**Films that contain vanadium: calculated maximum atomic spin moment and surface energy**

Calculated maximum atomic spin moment and surface energy are given below for 13 films that contain vanadium. All values were obtained with PBEsol using GPAW.

```json
[
  {"crystal": "V2C(11-20)", "crystal structure": "CdI2 type", "film": "5.7 Å", "max. spin moment of an atom (μB)": 0.56, "surface energy (J/m²)": 3.772},
  {"crystal": "VAl3(100)", "crystal structure": "I4/mmm", "film": "5.6 Å", "max. spin moment of an atom (μB)": 0.59, "surface energy (J/m²)": 2.076},
  {"crystal": "VO2(001)", "crystal structure": "rutile", "film": "4.2 Å", "max. spin moment of an atom (μB)": 0.75, "surface energy (J/m²)": 1.659},
  {"crystal": "VSi2(0001)", "crystal structure": "P6_222", "film": "10.6 Å", "max. spin moment of an atom (μB)": 0.92, "surface energy (J/m²)": 2.351},
  {"crystal": "TiVO4(100)", "crystal structure": "Cmmm", "film": "9.7 Å", "max. spin moment of an atom (μB)": 0.96, "surface energy (J/m²)": 0.745},
  {"crystal": "VPtSi(110)", "crystal structure": "half-Heusler", "film": "4.1 Å", "max. spin moment of an atom (μB)": 0.96, "surface energy (J/m²)": 1.977},
  {"crystal": "VSnO4(100)", "crystal structure": "Cmmm", "film": "9.7 Å", "max. spin moment of an atom (μB)": 1.07, "surface energy (J/m²)": 1.195},
  {"crystal": "VPd3(100)", "crystal structure": "I4/mmm", "film": "3.8 Å", "max. spin moment of an atom (μB)": 1.16, "surface energy (J/m²)": 2.091},
  {"crystal": "HfVSe4(001)", "crystal structure": "P2_1/c", "film": "11.9 Å", "max. spin moment of an atom (μB)": 1.41, "surface energy (J/m²)": 0.671},
  {"crystal": "Sc2V(11-20)", "crystal structure": "P-6m2", "film": "4.7 Å", "max. spin moment of an atom (μB)": 1.42, "surface energy (J/m²)": 1.500},
  {"crystal": "TaVO4(100)", "crystal structure": "I-4m2", "film": "7.7 Å", "max. spin moment of an atom (μB)": 1.74, "surface energy (J/m²)": 0.897},
  {"crystal": "VCr2O6(001)", "crystal structure": "P4_2/mnm", "film": "8.6 Å", "max. spin moment of an atom (μB)": 2.17, "surface energy (J/m²)": 1.483},
  {"crystal": "VMnO4(100)", "crystal structure": "Cmmm", "film": "6.3 Å", "max. spin moment of an atom (μB)": 2.60, "surface energy (J/m²)": 0.636}
]
```

As a rule, though not always, a larger maximum atomic spin moment comes with a lower surface energy. The tendency does not hold for Sc2V(11-20) and TiVO4(100). Although Sc2V(11-20) has a larger maximum atomic spin moment (1.42 μB, against 0.96 μB for TiVO4(100)), its surface energy of 1.500 J/m² is higher than the 0.745 J/m² of TiVO4(100). The same departure is seen for VPd3(100) relative to VO2(001), where VPd3(100) has the larger maximum atomic spin moment (1.16 μB against 0.75 μB) and yet a surface energy that is higher (2.091 J/m² versus 1.659 J/m²).